### Computed ionisation energy, band gap and mean nearest-neighbour distance for a set of films that contain gallium

This table shows the ionisation energy, band gap and mean nearest-neighbour distance of 20 films that contain gallium. None of the values is measured: all were calculated in the unnamed plane-wave code with r2SCAN+D3(BJ).

| crystal | crystal structure | film | ionisation energy (eV) | band gap (eV) | mean nearest-neighbour distance (Å) |
|---|---|---|---|---|---|
| Sc4AlGaN6(010) | C2/m | 9.2 Å | 3.5 | 1.3 | 2.0523 |
| GaAlP2(110) | I-42d | 3.9 Å | 6.1 | 2.4 | 2.2783 |
| GaInO3(10-11) | R-3 | 8.6 Å | 6.6 | 1.7 | 1.9143 |
| Ga2SiGeO7(010) | Cm | 12.2 Å | 7.6 | 3.0 | 1.7221 |
| Al2GaInN4(100) | I-4 | 11.3 Å | 5.0 | 0.6 | 1.8795 |
| Al3GaO6(11-20) | R-3 | 9.8 Å | 8.0 | 4.3 | 1.8029 |
| GaInP2(11-20) | P3m1 | 8.0 Å | 5.6 | 2.0 | 2.3757 |
| AlGa2P3(100) | Imm2 | 11.7 Å | 5.7 | 1.5 | 2.3321 |
| AlGa2N3(110) | – | 10 Å, Al at the surface | 5.7 | 2.2 | 1.8723 |
| GaN(110) | – | 10 Å, Ga at the surface | 5.9 | 2.0 | 1.9008 |
| ScGa2N3(110) | – | 10 Å, Sc at the surface | 3.3 | 1.5 | 1.9503 |
| Ga2InN3(110) | – | 10 Å, In at the surface | 4.8 | 0.4 | 1.9569 |
| Al2GaAsP2(010) | Imm2 | 9.8 Å | 5.6 | 1.2 | 2.3544 |
| GaHgSbTe(11-20) | R3m | 8.9 Å | 5.0 | 1.0 | 2.6572 |
| GaInAsP(11-20) | R3m | 12.4 Å | 5.3 | 1.4 | 2.4089 |
| ScGaCu2O4(11-20) | P-3m1 | 7.7 Å | 4.3 | 1.2 | 1.8661 |
| GaAlN2(100) | P-4m2 | 4.7 Å | 5.5 | 1.8 | 1.8402 |
| InGaZnO4(11-20) | R3m | 6.6 Å | 6.5 | 2.1 | 1.9292 |
| Ga2O3(100) | Pbcn | 11.0 Å | 6.8 | 3.0 | 1.9026 |
| AlGa4P5(100) | Imm2 | 5.8 Å | 5.7 | 0.7 | 2.3289 |

Among the crystals in the table, Al3GaO6(11-20) has the largest band gap (4.3 eV), and Ga2InN3(110) has the smallest band gap (0.4 eV). Crystals with a higher ionisation energy tend to have a larger band gap as well.

The tendency is not without exceptions. Compare AlGa4P5(100) with ScGa2N3(110): the ionisation energy of AlGa4P5(100), 5.7 eV, is higher than the 3.3 eV of ScGa2N3(110), and yet the band gap of AlGa4P5(100), 0.7 eV, is smaller than that of ScGa2N3(110), 1.5 eV. On average, the band gap is 2.5 eV for the 6 crystals that contain oxygen and 1.4 eV for the rest.